## Lattice thermal conductivity at 300 K and mean nearest-neighbour distance: results for crystals with the half-Heusler structure

This table covers 7 crystals with the half-Heusler structure. Listed are lattice thermal conductivity at 300 K and mean nearest-neighbour distance, calculated at the PET-MAD-S 1.6 level with UPET 0.3.1.

```
crystal  lattice thermal conductivity at 300 K (W/(m K))  mean nearest-neighbour distance (Å)
LiZnSb                                                 6                                 2.74
LiZnAs                                                 6                                 2.56
YNiBi                                                  6                                 2.80
YNiSb                                                  7                                 2.74
LiZnP                                                  9                                 2.47
LiZnN                                                 16                                 2.11
TiCoSb                                                25                                 2.53
```

Of all entries, YNiBi shows the largest mean nearest-neighbour distance and LiZnN the smallest: 2.80 Å against 2.11 Å. Lattice thermal conductivity at 300 K and mean nearest-neighbour distance tend to move in opposite directions: where lattice thermal conductivity at 300 K is higher, mean nearest-neighbour distance is usually smaller. Compare YNiSb and LiZnAs: YNiSb has the higher lattice thermal conductivity at 300 K (7 W/(m K), 6 W/(m K)), yet its mean nearest-neighbour distance of 2.74 Å is larger than that of LiZnAs, 2.56 Å. Mean nearest-neighbour distance increases steadily down the group: LiZnN 2.11 Å, LiZnP 2.47 Å, LiZnAs 2.56 Å, LiZnSb 2.74 Å.